Using VASP with TPSS, I calculated the volume per atom and minimum direct gap of 8 crystals of three elements, as listed below.

| crystal | volume per atom (Å³) | minimum direct gap (eV) |
|---|---|---|
| Sc2InN3 (P-3m1) | 11.94 | 2.17 |
| LiRuN (P6_3mc) | 12.70 | 0.98 |
| Al5AsP4 (I-4) | 21.17 | 2.02 |
| ScPS4 (I-4) | 24.20 | 1.69 |
| BiAsO4 (I-4) | 25.19 | 3.44 |
| Cs2PtC2 (P-3m1) | 29.83 | 1.32 |
| ZnCdTe2 (P3m1) | 32.50 | 0.86 |
| Cs2HfCl6 (Fm-3m) | 35.50 | 4.44 |

Across these crystals, knowing the minimum direct gap told little about the volume per atom. In terms of volume per atom, Cs2HfCl6 was at the top with 35.50 Å³ and Sc2InN3 at the bottom with 11.94 Å³.